# Minimum direct gaps in a set of crystals of space group P-43m

This table covers minimum direct gaps for 9 crystals of space group P-43m. The numbers come from calculations. They were run in Elk 10.4.9 with PBE. The geometries were not relaxed in this step. They had been relaxed with PBEsol before. The mean atomic mass comes straight from the chemical formula. It is not part of the calculations.

| crystal | mean atomic mass (u) | minimum direct gap (eV) |
|---|---|---|
| Tl4SnS4 | 118 | 1.35 |
| BaNa3LuSe4 | 77 | 2.57 |
| Si3Ge4Sn | 62 | 0.27 |
| Al4AsP3 | 34 | 1.28 |
| Ga4As3P | 67 | 0.80 |
| TaCu3Se4 | 86 | 2.00 |
| SiGe7 | 67 | 0.31 |
| InB3N4 | 25 | 3.45 |
| NbAg3S4 | 68 | 1.99 |

There is no clear trend between the mean atomic mass and the minimum direct gap. High and low values are mixed. The mean atomic mass of SiGe7 is 67 u. The mean atomic mass of NbAg3S4 is 68 u, nearly the same. The minimum direct gap is 0.31 eV for SiGe7 and 1.99 eV for NbAg3S4.